## Computed values of formation energy and lattice parameter a: crystals of the CsCl type that contain palladium

The table lists formation energy and lattice parameter a for 6 crystals of the CsCl type that contain palladium, calculated with LDA in VASP.

| crystal | formation energy (eV/atom) | a (Å) |
|---|---|---|
| AlPd | -0.917 | 3.022 |
| PdSi | -0.346 | 3.009 |
| PdPt | 0.081 | 3.080 |
| MnPd | 0.161 | 3.002 |
| FePd | 0.186 | 2.964 |
| CoPd | 0.243 | 2.921 |

A larger lattice parameter a mostly goes with a lower formation energy in this set. The tendency does not hold in every case. Compare PdPt and AlPd: the former has the larger lattice parameter a (3.080 Å against 3.022 Å), but its formation energy is higher (0.081 eV/atom against -0.917 eV/atom). The lattice parameter a is largest for PdPt (3.080 Å) and smallest for CoPd (2.921 Å).